Calculated defect formation energy, maximum shift of a host atom and outward shift of the neighbours for hafnium vacancies

In this experiment 13 hafnium vacancies were calculated with SevenNet-l3i5 in SevenNet, and their defect formation energy, maximum shift of a host atom and outward shift of the neighbours are set out below.

```
crystal  crystal structure                                                                  defect  defect formation energy (eV)  max. shift of a host atom (Å)  mean outward shift of neighbours (Å)
BaHfSO2               P4mm                                            Hf vacancy, cell of 29 atoms                        12.800                           0.44                                 0.405
Hf3SnO8               Immm                              Hf vacancy (site 2 of 2), cell of 23 atoms                        16.059                           0.76                                 0.315
ZrHfO4                  Pc                                            Hf vacancy, cell of 23 atoms                        15.872                           0.87                                 0.281
ZrHf3O8               Amm2                              Hf vacancy (site 2 of 2), cell of 23 atoms                        16.415                           0.27                                 0.232
HfBrN                    –                                     Hf vacancy, sheet, cell of 23 atoms                         9.902                           0.69                                 0.217
Hf5N5O2               C2/m                      Hf vacancy (next to 5 N and 1 O), cell of 35 atoms                         4.912                           0.33                                 0.162
HfSiC2                P3m1                              Hf vacancy (site 3 of 3), cell of 35 atoms                         7.149                           0.17                                 0.162
Hf3CN2                Immm                              Hf vacancy (site 2 of 2), cell of 29 atoms                         3.456                           0.16                                 0.133
ZrHf5N6              P-3m1                              Hf vacancy (site 1 of 3), cell of 35 atoms                         2.185                           0.14                                 0.125
ZrHfN2               P-6m2  Hf vacancy, −1.2% biaxial strain in the (0001) plane, cell of 35 atoms                         3.721                           0.11                                 0.096
Hf3TiC4               R-3m                              Hf vacancy (site 1 of 2), cell of 31 atoms                         8.292                           0.09                                 0.078
MgZrHf2               Pmm2                              Hf vacancy (site 3 of 4), cell of 23 atoms                         1.895                           0.07                                −0.017
HfMo2          cubic Laves                                            Hf vacancy, cell of 23 atoms                         3.688                           0.03                                −0.026
```

Sorting the table by maximum shift of a host atom shows the outward shift of the neighbours increasing for the most part. A departure from this is found for the Hf vacancy in ZrHfO4 and the Hf vacancy in BaHfSO2. Although the maximum shift of a host atom of the Hf vacancy in ZrHfO4 is larger (0.87 Å versus 0.44 Å), its outward shift of the neighbours is smaller (0.281 Å versus 0.405 Å).

The largest maximum shift of a host atom belongs to the Hf vacancy in ZrHfO4 (0.87 Å) and the smallest to the Hf vacancy in HfMo2 (0.03 Å). For the 5 crystals that contain oxygen, the mean maximum shift of a host atom comes to 0.53 Å. The remaining crystals average 0.18 Å. The defects are treated as neutral, and the pure elements serve as the reference for the atoms exchanged.